For 15 crystals of four elements, the table gives volume per atom and density of states near the Fermi level as calculated with PBE in VASP. The mean atomic mass is not a result of the calculations but follows directly from the formula.

```
crystal             volume per atom (Å³)  mean atomic mass (u)  DOS within 0.2 eV of the Fermi level (states/eV per atom)
Ti2NbAlRu4 (R-3m)                 14.719                 77.49                                                      0.183
Ga3SbPN (Imm2)                    20.023                 62.65                                                      0.216
Hf2NbC2N (P3m1)                   11.889                 81.32                                                      0.268
KScNb2O6 (Amm2)                   13.196                 36.59                                                      0.336
Ti2CrCN2 (P3m1)                    9.467                 31.29                                                      0.391
La2VMnO6 (P4/mmm)                 11.875                 47.97                                                      0.428
CoNiSiGe (P2_1)                   11.976                 54.59                                                      0.470
ZrTiSiGe (Pmmm)                   17.222                 59.95                                                      0.544
ScGaGeTe4 (I-4m2)                 29.137                 99.67                                                      0.554
Fe2CoNi2Pt3 (Pmm2)                13.119                109.16                                                      0.661
BaAgRhAs2 (I-4m2)                 23.007                 99.59                                                      0.734
BaNi2AsP (P4mm)                   19.468                 72.12                                                      0.788
AlNiWMo (F-43m)                   14.438                 91.37                                                      0.842
Cr2FeSnC (P4/mmm)                 12.186                 58.11                                                      0.843
MnFe3CoNi3 (P-4m2)                11.478                 57.19                                                      1.070
```

Looking at the density of states near the Fermi level alone, the range runs from 0.183 states/eV per atom for Ti2NbAlRu4 to 1.070 states/eV per atom for MnFe3CoNi3. Here, knowing the mean atomic mass of a crystal says little about its density of states near the Fermi level. The 3 crystals that contain iron have a mean density of states near the Fermi level of 0.858 states/eV per atom, the others one of 0.479 states/eV per atom.